The minimum direct gap and ionisation energy of films with (11-20) faces

The table below collects the minimum direct gap and ionisation energy of 11 films with (11-20) faces, all of them calculated with PBE+D3(BJ) in VASP 6.6.1. Before these calculations were made, the structures had been relaxed with a different method, r2SCAN.

```
crystal,crystal structure,film,minimum direct gap (eV),ionisation energy (eV)
MgZnSe2(11-20),P3m1,10.4 Å,2.3,5.905
GaAs(11-20),wurtzite,4.1 Å,1.8,5.494
KSrCO3F(11-20),P-6m2,13.1 Å,3.6,5.425
Ga2BAs3(11-20),P3m1,3.9 Å,1.7,5.416
AlInSbP(11-20),R3m,4.3 Å,1.8,5.306
InN(11-20),wurtzite,7.1 Å,0.6,5.290
Hg3TeS2(11-20),P3m1,8.8 Å,0.8,5.272
Al5SbAs3P(11-20),R3m,6.1 Å,0.2,5.134
In5Sb2P3(11-20),R3m,4.3 Å,1.6,5.114
GaInAs2(11-20),R3m,6.2 Å,0.7,4.970
Al4GaSb5(11-20),R3m,8.7 Å,1.2,4.799
```

Of the crystals listed, MgZnSe2(11-20) has the highest ionisation energy, 5.905 eV, and Al4GaSb5(11-20) the lowest, at 4.799 eV. Comparing the ionisation energy with the minimum direct gap, one finds that the two mostly rise together, a higher ionisation energy going with a larger minimum direct gap in most of the table. The tendency does not hold everywhere. Compared with In5Sb2P3(11-20), InN(11-20) has the higher ionisation energy (5.290 eV against 5.114 eV) but a minimum direct gap that is smaller, 0.6 eV against 1.6 eV. A mean ionisation energy of 5.088 eV is found for the 4 crystals that contain antimony, and of 5.396 eV for the rest. Although the ionisation energy of Al5SbAs3P(11-20) (5.134 eV) is close to that of In5Sb2P3(11-20) (5.114 eV), the two are clearly apart in minimum direct gap, with 0.2 eV against 1.6 eV.